### Table of degree of spin polarisation near the Fermi level, density of states near the Fermi level, mean nearest-neighbour distance and net spin moment per atom for crystals of space group Pmm2 that contain ruthenium

For this exercise we computed the degree of spin polarisation near the Fermi level, density of states near the Fermi level, mean nearest-neighbour distance and net spin moment per atom of 9 crystals of space group Pmm2 that contain ruthenium with PBE, using VASP 6.6.1, and collected the results in the following table.

| crystal | degree of spin polarisation (%) | DOS within 0.2 eV of the Fermi level (states/eV per atom) | mean nearest-neighbour distance (Å) | net moment per atom (μB) |
|---|---|---|---|---|
| Co2NiRu | 8 | 1.23 | 2.5259 | 0.950 |
| RuSnPb2O6 | 24 | 0.30 | 2.1145 | 0.180 |
| Fe2Ni3Pd2Ru | 11 | 1.08 | 2.5343 | 1.169 |
| RuWCN | 1 | 0.69 | 2.1591 | 0.093 |
| Sr2ZrRuO6 | 62 | 0.25 | 2.1759 | 0.213 |
| Ti3Al3Ru2 | 3 | 0.81 | 2.6244 | 0.072 |
| MnNi4Pt2Ru | 4 | 1.23 | 2.5788 | 0.991 |
| AlRuBi2O6 | 64 | 0.27 | 2.0041 | 0.109 |
| Co5Ru3 | 7 | 1.19 | 2.5050 | 0.759 |

Crystals with a larger mean nearest-neighbour distance tend to have a higher density of states near the Fermi level as well. Contrary to this tendency, Ti3Al3Ru2 has a larger mean nearest-neighbour distance than Co2NiRu (2.6244 Å against 2.5259 Å), while its density of states near the Fermi level is lower (0.81 states/eV per atom against 1.23 states/eV per atom). Likewise, the density of states near the Fermi level of Sr2ZrRuO6, 0.25 states/eV per atom, is lower than that of RuSnPb2O6, 0.30 states/eV per atom, even though the mean nearest-neighbour distance of Sr2ZrRuO6 is larger (2.1759 Å versus 2.1145 Å). The mean nearest-neighbour distance is largest for Ti3Al3Ru2, at 2.6244 Å, and smallest for AlRuBi2O6, at 2.0041 Å. Compare RuWCN and Sr2ZrRuO6: their mean nearest-neighbour distance is almost the same (2.1591 Å and 2.1759 Å), but their density of states near the Fermi level clearly differs, 0.69 states/eV per atom against 0.25 states/eV per atom.